Mean nearest-neighbour distance, minimum direct gap and surface energy of films with (010) faces that contain oxygen

Listed below are 11 films with (010) faces that contain oxygen together with their mean nearest-neighbour distance, minimum direct gap and surface energy. All values were calculated with r2SCAN+rVV10 using the unnamed plane-wave code.

| crystal | crystal structure | film | mean nearest-neighbour distance (Å) | minimum direct gap (eV) | surface energy (J/m²) |
|---|---|---|---|---|---|
| NbVO5(010) | Cm | 3.7 Å | 1.739 | 2.7 | 0.69 |
| TaVO5(010) | P2_1/m | 5.6 Å | 1.763 | 2.6 | 0.75 |
| Nb2O5(010) | Pmmn | 6.4 Å | 1.865 | 3.2 | 0.96 |
| TaGaO4(010) | P2/c | 16.7 Å | 1.902 | 3.8 | 1.72 |
| SrW2O6(010) | C2/m | 17.6 Å | 1.939 | 1.7 | 1.20 |
| MgZnO2(010) | Pmc2_1 | 22.4 Å | 1.943 | 2.1 | 1.58 |
| LaTaO4(010) | P2/c | 17.0 Å | 1.986 | 4.4 | 0.90 |
| HfSnO4(010) | Cmmm | 10.4 Å | 2.015 | 2.1 | 1.69 |
| HfO2(010) | Pnma | 8.2 Å | 2.075 | 4.4 | 1.86 |
| PbO2(010) | Pbcn | 5.9 Å | 2.101 | 0.8 | 1.23 |
| Ca2PbO4(010) | Pbam | 19.8 Å | 2.205 | 2.2 | 1.40 |

Among the listed crystals, 3 contain tantalum. Their mean minimum direct gap is 3.6 eV, against 2.4 eV for the others. When the mean nearest-neighbour distance and the minimum direct gap are compared across the table, no consistent relation is found.